**Calculated formation energy and volume per atom for crystals that contain selenium**

The table lists the formation energy and volume per atom of 7 crystals that contain selenium, all calculated with PBE in CP2K 2026.2.

```
crystal        structure  formation energy (eV/atom)  volume per atom (Å³)
Sn4TeSe3           Pm-3m                       −0.37                29.456
Sn4SeS3             C2/m                       −0.41                26.061
Pb4TeSeS2           Cmmm                       −0.48                30.003
AlGaIn2Se6            R3                       −0.52                24.396
HfTiZn2Cu4Se8         C2                       −0.64                23.334
Zr3Hf2Se10          R-3m                       −1.06                22.254
K3CrAgSeO8          P3m1                       −1.42                17.194
```

Crystals with a larger volume per atom mostly have a higher formation energy as well. Pb4TeSeS2 and Sn4TeSe3 break the tendency. The volume per atom is larger for Pb4TeSeS2 (30.003 Å³, against 29.456 Å³), while the formation energy is lower for Pb4TeSeS2 (−0.48 eV/atom, against −0.37 eV/atom).